Calculated formation energy and density of states near the Fermi level of crystals of space group Amm2

Using GPAW 26.7.0 with PBEsol, we computed formation energy and density of states near the Fermi level for 8 crystals of space group Amm2. The values follow.

```
crystal     formation energy (eV/atom)  DOS within 0.2 eV of the Fermi level (states/eV per atom)
Ti2Co3Ni                        -0.307                                                      1.154
CoRu7                            0.039                                                      0.947
Ti3Mn3InAs                      -0.142                                                      0.800
VCr3B3C                         -0.487                                                      0.656
Zr2VRu3Si3                      -0.808                                                      0.631
Ca2AgSn                         -0.491                                                      0.485
Zr2TiTaN2                       -1.299                                                      0.438
CaTaNb2O6                       -2.378                                                      0.306
```

- Crystals whose formation energy is higher tend to have a higher density of states near the Fermi level as well.
- Compared with Ti2Co3Ni, CoRu7 has a higher formation energy (0.039 eV/atom, -0.307 eV/atom) and still a lower density of states near the Fermi level (0.947 states/eV per atom, 1.154 states/eV per atom).
- The formation energy spans from -2.378 eV/atom for CaTaNb2O6 to 0.039 eV/atom for CoRu7.